**Substitution energy and maximum gap near the Fermi level of point defects in crystals that contain sulfur: calculated values**

Listed below are 7 point defects in crystals that contain sulfur with their substitution energy and maximum gap near the Fermi level. These are calculated values, obtained with PBEsol in ABINIT 10.8.3.

\begin{tabular}{lrrrr}
\hline
crystal & crystal structure & defect & substitution energy (eV) & max. gap near the Fermi level (eV) \\
\hline
HfSO & P2\_13 & P-doped, cell of 24 atoms & 3.126 & 1.92 \\
ZnGaPS & R3m & Se-doped, cell of 28 atoms & 0.329 & 1.73 \\
Zn2SeS & P3m1 & Cl-doped, cell of 32 atoms & 1.230 & 1.38 \\
Ga2TeSO & Imm2 & I-doped, cell of 30 atoms & 0.863 & 1.32 \\
LiNbS3 & R-3 & Zn-doped, cell of 30 atoms & 1.245 & 0.59 \\
SnSO & P2\_13 & Ta-doped, cell of 24 atoms & -3.223 & 0.33 \\
In2S3 & R-3c & Hg-doped, cell of 30 atoms & 2.308 & 0.27 \\
\hline
\end{tabular}

The substitution energy ranges from −3.223 eV for Ta-doped SnSO to 3.126 eV for P-doped HfSO. I see no clear relation between the maximum gap near the Fermi level and the substitution energy in this table. All defects considered here are neutral. Their energies are given for atoms exchanged with the pure elements.